# Crystals that contain chlorine: calculated maximum zone-centre phonon frequency without LO shift, mean nearest-neighbour distance, minimum optical phonon frequency and formation energy

Using UPET at the PET-OMat-S level, we have calculated the maximum zone-centre phonon frequency without LO shift, mean nearest-neighbour distance, minimum optical phonon frequency and formation energy of 15 crystals that contain chlorine. The results are collected in the table below.

```
crystal        structure  max. phonon at Γ, no LO shift (cm⁻¹)  mean nearest-neighbour distance (Å)  min. optical phonon at Γ (cm⁻¹)  formation energy (eV/atom)
CsK3Cl4             R-3m                                 176.0                                3.250                            40.28                       −2.10
K3Fe2Cl7          I4/mmm                                 235.5                                2.665                            40.61                       −1.48
InAgAsCl      I2_12_12_1                                 239.3                                2.587                            18.34                       −0.35
Ag5AuCl6              R3                                 242.1                                2.554                           −45.77                       −0.50
Sr2Zr2Bi3Cl3        Amm2                                 253.1                                2.876                           −59.38                       −1.07
Au2BrCl             P3m1                                 262.2                                2.432                           −79.63                        0.00
CsAu2Cl3            Cmcm                                 288.7                                2.704                           −33.64                       −0.84
K2MoBr3Cl3           R3m                                 305.0                                2.718                           −33.49                       −1.41
Li2PtCl6           Fm-3m                                 347.6                                2.563                          −188.50                       −1.08
Ag2PtCl6           Fm-3m                                 353.4                                2.553                          −116.53                       −0.50
Sc2VS4Cl2         I4/mmm                                 378.4                                2.394                           −87.38                       −1.39
Li4BrCl3            R-3m                                 382.2                                2.608                            59.29                       −1.88
La2Mn2N3Cl3        P-6m2                                 557.2                                2.293                          −131.99                       −0.96
Sc2Mn2N3Cl3        P-6m2                                 567.1                                2.197                           −32.01                       −0.92
LuCuNCl             P3m1                                 618.3                                2.138                           −83.56                       −1.14
```

Across the table, the mean nearest-neighbour distance spans from 2.138 Å in LuCuNCl up to 3.250 Å in CsK3Cl4. On the whole, the data show an inverse tendency, with a lower maximum zone-centre phonon frequency without LO shift mostly found alongside a larger mean nearest-neighbour distance. One exception is Li4BrCl3 relative to Au2BrCl. The mean nearest-neighbour distance is 2.608 Å for Li4BrCl3 and 2.432 Å for Au2BrCl, but the maximum zone-centre phonon frequency without LO shift of Li4BrCl3, 382.2 cm⁻¹, is higher than the 262.2 cm⁻¹ of Au2BrCl. A further exception is found for K2MoBr3Cl3 and InAgAsCl: K2MoBr3Cl3 has the larger mean nearest-neighbour distance of the two (2.718 Å against 2.587 Å), yet its maximum zone-centre phonon frequency without LO shift (305.0 cm⁻¹) is higher than that of InAgAsCl (239.3 cm⁻¹).

Imaginary phonon frequencies appear in the table as negative values. Their occurrence demonstrates that the structure is not stable in the form considered.